This table summarises the formation energy, elastic constant C12 and Poisson's ratio of 9 crystals that contain tantalum. The values are not measured but were calculated with PET-OMat-S in UPET.

```
crystal            formation energy (eV/atom)  C12 (GPa)  Poisson's ratio
TaWMoAs3 (R3)                           -0.18     108.63             0.26
ZrTaCN (P4/mmm)                         -1.17     231.00             0.26
TaAlCoPt (P4mm)                         -0.63     123.23             0.29
TiTa3N2 (P3m1)                          -1.00     153.13             0.33
TaW2Mo (P4/mmm)                         -0.07     215.21             0.33
TaNb2VN4 (R3m)                          -0.95     220.24             0.36
TiTaC (R3m)                             -0.61     107.35             0.37
TaCo2Ag (Heusler)                        0.11     180.29             0.37
TaAl2Pt (I4/mmm)                        -0.31     155.71             0.44
```

The formation energy and the elastic constant C12 show no discernible correlation here. Separating out the 3 crystals that contain nitrogen gives a mean elastic constant C12 of 201.46 GPa for this group and 148.40 GPa for the others.